Below you'll find the density and minimum direct gap of 13 crystals that contain oxygen. Everything was calculated in GPAW 26.7.0 at the LDA level. The mean atomic mass follows directly from the chemical formula, so no calculation was needed for it.

| crystal | structure | mean atomic mass (u) | density (g/cm³) | minimum direct gap (eV) |
|---|---|---|---|---|
| CaCO3 | R-3c | 20.02 | 2.85 | 5.1 |
| NaCoO2 | R-3m | 28.48 | 5.28 | 0.9 |
| LiNbO3 | P4mm | 29.57 | 4.11 | 2.7 |
| MgZnO2 | P-6m2 | 30.42 | 4.71 | 2.1 |
| YAlO3 | P3m1 | 32.78 | 4.78 | 3.3 |
| CaZnO2 | P-4m2 | 34.36 | 4.18 | 2.0 |
| TiSnO4 | Cmmm | 38.43 | 5.83 | 1.8 |
| Ca2ZrSnO6 | Fm-3m | 38.61 | 4.98 | 4.0 |
| ZrO2 | I4_1/amd | 41.07 | 4.98 | 4.2 |
| BaSrTi2O6 | P4/mmm | 41.67 | 5.81 | 2.0 |
| CaTaNO2 | P4/mmm | 53.41 | 7.18 | 0.3 |
| RbLuO2 | R-3m | 73.11 | 6.89 | 0.4 |
| TaPbNO2 | P4/mmm | 86.83 | 11.20 | 0.4 |

Density and minimum direct gap mostly pull in opposite directions in this table. Ca2ZrSnO6 and CaZnO2 don't follow the trend. The density of Ca2ZrSnO6 is 4.98 g/cm³, that of CaZnO2 4.18 g/cm³, yet Ca2ZrSnO6 has the larger minimum direct gap: 4.0 eV against 2.0 eV.